Here we present band gap and electron affinity for 10 films with (100) faces, all calculated with WC in SIESTA. Before the calculations, the structures were relaxed using PBE.

```
crystal         crystal structure   film  band gap (eV)  electron affinity (eV)
VPO4(100)                     I-4  7.9 Å           0.37                    6.30
In5As2P3(100)               I-4m2  8.6 Å           1.06                    3.91
Ga5Sb4As(100)                Imm2  4.3 Å           1.10                    3.75
Pb3SeS2(100)                 Imm2  8.6 Å           1.17                    3.55
MgCd4TeS4(100)              I-4m2  8.6 Å           1.26                    3.94
GaIn2As2N(100)               Imm2  3.9 Å           1.48                    3.80
Sr2TiSnO6(100)               I4/m  5.7 Å           2.99                    2.21
HfO2(100)                P4_2/nmc  9.0 Å           3.19                    1.80
ZrO2(100)                P4_2/nmc  3.6 Å           3.56                    2.67
LaClO(100)                 P4/nmm  8.3 Å           4.28                    1.53
```

At the two ends of the band gap range sit LaClO(100), with 4.28 eV, and VPO4(100), with 0.37 eV. The electron affinity and the band gap broadly move in opposite directions: where the electron affinity is larger, the band gap is mostly smaller.

The trend does not hold for MgCd4TeS4(100) and Ga5Sb4As(100). Although MgCd4TeS4(100) has the larger electron affinity (3.94 eV versus 3.75 eV), its band gap of 1.26 eV is larger than the 1.10 eV of Ga5Sb4As(100). The mean band gap comes to 2.88 eV across the 5 crystals that contain oxygen, and to 1.21 eV across the others.